Lattice parameter b, density, effective electron mass and minimum direct gap for crystals of space group Amm2 that contain oxygen

For 8 crystals of space group Amm2 that contain oxygen I ran LAK calculations in VASP. The table gives the resulting lattice parameter b, density, effective electron mass and minimum direct gap.

\begin{tabular}{lrrrr}
\hline
crystal & b (Å) & density (g/cm³) & electron mass (mₑ) & minimum direct gap (eV) \\
\hline
KYHf2O6 & 5.740 & 6.95 & 1.16 & 5.2 \\
KYSn2O6 & 5.693 & 5.74 & 0.26 & 3.3 \\
Ba2TiSnO6 & 5.840 & 6.40 & 0.44 & 3.3 \\
PbZrO3 & 5.954 & 7.60 & 0.37 & 3.5 \\
GeSnO3 & 5.787 & 5.86 & 0.35 & 3.4 \\
KScTi2O6 & 5.478 & 3.79 & 1.90 & 3.4 \\
KYTi2O6 & 5.519 & 4.43 & 1.06 & 3.1 \\
KYZr2O6 & 5.800 & 4.68 & 1.30 & 4.8 \\
\hline
\end{tabular}

A larger lattice parameter b tends to go with a higher density, though not in every case. One exception: KYZr2O6 has a larger lattice parameter b than KYHf2O6, 5.800 Å against 5.740 Å, but its density is lower, 4.68 g/cm³ against 6.95 g/cm³.